For each of the 7 crystals that contain rubidium below, the volume per atom, band gap, effective electron mass and effective hole mass were calculated with AM05, using SIESTA.

| crystal | structure | volume per atom (Å³) | band gap (eV) | electron mass (mₑ) | hole mass (mₑ) |
|---|---|---|---|---|---|
| Cs4RbCa2As3 | I4/mmm | 38.4 | 0.4 | 0.199 | 0.70 |
| RbMg4As2P | P4/mmm | 25.6 | 1.3 | 0.360 | 0.72 |
| Rb2KTaNb2O9 | P3m1 | 13.2 | 2.1 | 0.641 | 1.61 |
| Rb2HgF4 | I4/mmm | 20.3 | 2.2 | 0.617 | 0.84 |
| Rb2TeCl6 | Fm-3m | 32.3 | 2.5 | 0.643 | 2.26 |
| RbZn2BBr2O3 | R32 | 23.6 | 4.0 | 0.438 | 2.00 |
| RbZn2BCl2O3 | R32 | 21.9 | 4.2 | 0.491 | 2.06 |

In terms of effective electron mass, Rb2TeCl6 comes top with 0.643 mₑ and Cs4RbCa2As3 bottom with 0.199 mₑ. The effective hole mass and the effective electron mass tend to go up and down together across the table. Rb2KTaNb2O9 and RbZn2BCl2O3 run against this trend. The effective electron mass of Rb2KTaNb2O9 is larger (0.641 mₑ versus 0.491 mₑ), while its effective hole mass is smaller (1.61 mₑ versus 2.06 mₑ). Rb2KTaNb2O9 and Rb2TeCl6 have almost the same effective electron mass (0.641 mₑ and 0.643 mₑ) but clearly different values of effective hole mass (1.61 mₑ and 2.26 mₑ).